For this table we calculated the band gaps of 9 crystals that contain carbon, using PBEsol+D3 as implemented in GPAW 26.7.0. We started from structures that had been relaxed with r2SCAN. The mean atomic mass is not a calculated result. It follows directly from the formula.

\begin{tabular}{lrrr}
\hline
crystal & structure & mean atomic mass (u) & band gap (eV) \\
\hline
SiC & NiAs type & 20.05 & 0.000 \\
Si4SnC & Imm2 & 40.51 & 0.000 \\
SiC & Pmma & 20.05 & 0.000 \\
Si5C3 & Pm & 22.06 & 0.000 \\
SnC & P3m1 & 65.36 & 0.795 \\
SiCN2 & Pmn2\_1 & 17.03 & 1.486 \\
InSiCN & P3m1 & 42.23 & 1.519 \\
SiC & P6\_3mc & 20.05 & 2.176 \\
KSrCO3F & P-6m2 & 29.39 & 4.145 \\
\hline
\end{tabular}

In this table, band gap and mean atomic mass do not appear to be related in any clear way.

The band gaps here come from PBEsol+D3, which usually underestimates them compared with measurement.